We calculated the effective hole mass, mean nearest-neighbour distance and effective electron mass of 9 crystals of space group P6_3mc with r2SCAN, using VASP, and the results are collected in the table. The mean atomic mass is not a calculated result. It follows directly from the formula.

| crystal | hole mass (mₑ) | mean nearest-neighbour distance (Å) | electron mass (mₑ) | mean atomic mass (u) |
|---|---|---|---|---|
| Si2SnC3 | 0.6 | 1.9164 | 0.62 | 35.15 |
| AlGa2N3 | 0.6 | 1.9179 | 0.23 | 34.74 |
| AlGaInN3 | 0.5 | 1.9441 | 0.17 | 42.26 |
| TiC | 0.3 | 2.0444 | 0.92 | 29.94 |
| ZrC | 1.1 | 2.2218 | 0.40 | 51.62 |
| AlGa2P3 | 0.3 | 2.3611 | 0.34 | 43.23 |
| Zn3HgS4 | 0.4 | 2.3638 | 0.17 | 65.62 |
| AlGa2As3 | 0.2 | 2.4531 | 0.08 | 65.20 |
| MgHgSe2 | 0.2 | 2.6063 | 0.08 | 95.71 |

If we change only one element and move it down its group, the effective electron mass does not change in one direction: AlGa2N3 0.23 mₑ, AlGa2P3 0.34 mₑ, AlGa2As3 0.08 mₑ. On the whole, crystals with a larger effective electron mass have a lower mean atomic mass, though there are exceptions. The tendency does not always hold. For ZrC the effective electron mass is 0.40 mₑ, for AlGa2N3 it is 0.23 mₑ. The mean atomic mass of ZrC is 51.62 u, which is higher than the 34.74 u of AlGa2N3. If we separate out the 3 crystals that contain carbon, their mean effective electron mass is 0.65 mₑ, against 0.18 mₑ for the rest.